Calculated minimum direct gap and effective hole mass of crystals of space group P3m1

For 6 crystals of space group P3m1, we calculated minimum direct gap and effective hole mass with TASK in GPAW 26.7.0. The results are in the table. Geometries were taken from an earlier relaxation with HSE06. Mean atomic masses come from the formulas, not from the calculations.

| crystal | minimum direct gap (eV) | hole mass (mₑ) | mean atomic mass (u) |
|---|---|---|---|
| MgZnPbSe3 | 2.53 | 0.8 | 89 |
| AlAgS2 | 3.20 | 0.8 | 50 |
| ZnCdPbSe3 | 2.50 | 0.7 | 104 |
| ZnSnPbSe3 | 2.13 | 0.6 | 105 |
| ZnHgPbSe3 | 1.66 | 0.6 | 118 |
| ZnBePbSe3 | 1.81 | 0.5 | 86 |

A larger effective hole mass tends to go with a larger minimum direct gap. ZnHgPbSe3 is an exception. Its effective hole mass is larger than that of ZnBePbSe3 (0.6 mₑ against 0.5 mₑ), but its minimum direct gap is smaller (1.66 eV against 1.81 eV). The largest minimum direct gap is found for AlAgS2 (3.20 eV), the smallest minimum direct gap for ZnHgPbSe3 (1.66 eV).